Overview of electron affinity, minimum direct gap and ionisation energy for films that contain oxygen

For 13 films that contain oxygen we calculated the electron affinity, minimum direct gap and ionisation energy with TPSS in VASP 6.6.1, and the results are in the table below. We relaxed the structures with r2SCAN first and then ran the calculations on them.

```
crystal       crystal structure    film  electron affinity (eV)  minimum direct gap (eV)  ionisation energy (eV)
GeO2(0001)               P3_221   9.5 Å                   4.356                      4.0                   8.252
Cs2O(11-20)                R-3m  14.4 Å                   1.069                      1.1                   2.059
SnO2(110)                rutile  10.1 Å                   6.282                      1.0                   7.276
NaSbO2(001)                C2/c   6.6 Å                   2.972                      1.9                   4.735
RbO(100)                   Immm   6.2 Å                   1.072                      0.9                   1.987
SiGeO4(100)                Cmmm   6.1 Å                   4.652                      3.6                   8.248
In2O3(0001)                R-3c   4.9 Å                   4.120                      1.3                   5.440
Hf2N2O(101)              I4/mmm   7.4 Å                   2.264                      3.1                   4.948
LiInO2(110)            I4_1/amd   4.6 Å                   3.710                      1.5                   4.933
SiO2(0001)               P3_221   7.3 Å                   4.503                      4.0                   8.475
CsRbO2(100)                Imm2  10.5 Å                   0.890                      1.0                   1.929
ThSO(100)                P4/nmm   5.9 Å                   2.749                      2.6                   5.311
Li5AlO4(010)               Pmmn  12.8 Å                   1.351                      3.4                   4.768
```

- Compare Hf2N2O(101) and LiInO2(110). Their ionisation energies are close, 4.948 eV and 4.933 eV, while their minimum direct gaps are clearly apart, 3.1 eV and 1.5 eV.
- There is a rough trend that the minimum direct gap is larger where the ionisation energy is higher.
- The trend breaks for SnO2(110) and Li5AlO4(010). SnO2(110) has an ionisation energy of 7.276 eV and Li5AlO4(010) one of 4.768 eV, yet the minimum direct gap is 1.0 eV for SnO2(110) and 3.4 eV for Li5AlO4(010), so smaller for SnO2(110).